Computed data for films with (11-20) faces: electron affinity, ionisation energy and minimum direct gap

For 8 films with (11-20) faces, the table gives the electron affinity, ionisation energy and minimum direct gap as calculated with HSE06 in Quantum ESPRESSO 7.5. Structural relaxation was carried out beforehand with PBEsol.

\begin{tabular}{lrrrrr}
\hline
crystal & crystal structure & film & electron affinity (eV) & ionisation energy (eV) & minimum direct gap (eV) \\
\hline
Li2BrCl(11-20) & – & 8 Å, Cl at the surface & 1.6 & 8.04 & 6.4 \\
Al2PN(11-20) & R3m & 6.9 Å & 3.5 & 5.73 & 2.2 \\
Li2BrF(11-20) & – & 8 Å, F at the surface & 1.2 & 7.11 & 5.9 \\
Sr2PH(11-20) & P3m1 & 8.8 Å & 1.7 & 3.59 & 1.9 \\
LiAg2BrCl2(11-20) & P3m1 & 7.7 Å & 3.7 & 7.11 & 3.5 \\
YScN2(11-20) & – & 8 Å, Sc at the surface & 1.6 & 3.46 & 1.9 \\
LiBr(11-20) & – & 8 Å, Br at the surface & 1.8 & 8.00 & 6.2 \\
Y2ScAlN4(11-20) & – & 8 Å, Al at the surface & 1.7 & 3.98 & 2.3 \\
\hline
\end{tabular}

- Of all entries, Li2BrCl(11-20) has the highest ionisation energy and YScN2(11-20) the lowest ionisation energy, with 8.04 eV and 3.46 eV.
- The crystals with a larger minimum direct gap mostly also have a higher ionisation energy.
- One exception is Y2ScAlN4(11-20), whose minimum direct gap (2.3 eV) is larger than that of Al2PN(11-20) (2.2 eV) while its ionisation energy (3.98 eV) is lower than that of Al2PN(11-20) (5.73 eV).
- Averaged over the 4 crystals that contain bromine, the ionisation energy is 7.56 eV. The remaining crystals average 4.19 eV.